# Films with (010) faces: mean nearest-neighbour distance and surface energy

Here are calculated mean nearest-neighbour distance and surface energy for 19 films with (010) faces. The calculations were done with PET-OMAD-S in UPET.

```
crystal           crystal structure    film  mean nearest-neighbour distance (Å)  surface energy (J/m²)
Zr2HfMoC4(010)                   Cm   4.9 Å                               2.1394                   3.31
WMo2(010)                      Cmmm  13.3 Å                               2.6659                   3.25
NbW(010)                       Cmme   9.1 Å                               2.7149                   2.79
ZrTiN(010)                     Cmmm   7.7 Å                               2.1173                   2.36
GaInN2(010)                      Cm  10.1 Å                               1.9609                   1.55
ZrWSi2Ge2(010)                 Amm2   4.8 Å                               2.5661                   1.38
Al4RuMo(010)                   Cmmm  12.7 Å                               2.5920                   1.29
TiSi(010)                      Cmmm   8.4 Å                               2.6208                   1.27
ZrTiNbN3(010)                  Imm2   8.8 Å                               2.1204                   1.24
Sr2PdO3(010)                   Immm   8.0 Å                               2.1612                   1.19
ZrGeO4(010)                    Cmmm  13.4 Å                               1.9244                   1.09
TiWO4(010)                     Cmmm  10.3 Å                               1.9293                   1.00
Si2Ge2SnC(010)                 Imm2   3.8 Å                               2.2660                   0.85
Li2O(010)                      Pnma   9.3 Å                               1.8838                   0.82
Al2InSb3(010)                  Imm2   6.7 Å                               2.6822                   0.60
Pb3TeSe2(010)                  C2/c   6.6 Å                               3.0114                   0.53
Ga2In2SbAs3(010)                 Cm   6.3 Å                               2.5266                   0.51
AlIn2Sb2As(010)                Imm2   6.6 Å                               2.6509                   0.47
InSn(010)                      C2/m   6.7 Å                               3.1154                   0.41
```

Surface energy ranges from 0.41 J/m² for InSn(010) up to 3.31 J/m² for Zr2HfMoC4(010). In this set, mean nearest-neighbour distance and surface energy do not seem to be related in any clear way. For the crystals that contain molybdenum, 3 in all, the surface energy averages 2.62 J/m². For the remaining ones it averages 1.13 J/m².